**Calculated elastic constant C11, minimum optical phonon frequency and mean nearest-neighbour distance for crystals of space group F-43m**

MACE-MPA-0 calculations in MACE 0.3.16 gave the elastic constant C11, minimum optical phonon frequency and mean nearest-neighbour distance listed here for 7 crystals of space group F-43m. The mean atomic mass was not calculated but followed from the formula.

```
crystal	C11 (GPa)	min. optical phonon at Γ (cm⁻¹)	mean nearest-neighbour distance (Å)	mean atomic mass (u)
ScVIr6B	480	71.49	2.230	140.0
ScTaIr6B	514	84.39	2.243	154.4
ScNbIr6B	482	83.86	2.247	144.7
MnFeNi2	146	181.95	2.464	57.0
Mn2PdPt	116	133.48	2.695	102.8
ScGaAgPt	92	97.34	2.811	104.4
NiAu2Sn	114	79.93	2.824	142.8
```

- The elastic constant C11 ranged from 92 GPa for ScGaAgPt to 514 GPa for ScTaIr6B.
- A tendency showed between mean nearest-neighbour distance and elastic constant C11: as one rose, the other mostly fell.
- Against this tendency, ScTaIr6B had a larger mean nearest-neighbour distance than ScVIr6B (2.243 Å and 2.230 Å) but a higher elastic constant C11 (514 GPa and 480 GPa).
- Down the group (ScVIr6B 480 GPa, ScNbIr6B 482 GPa, ScTaIr6B 514 GPa), the elastic constant C11 went up step by step.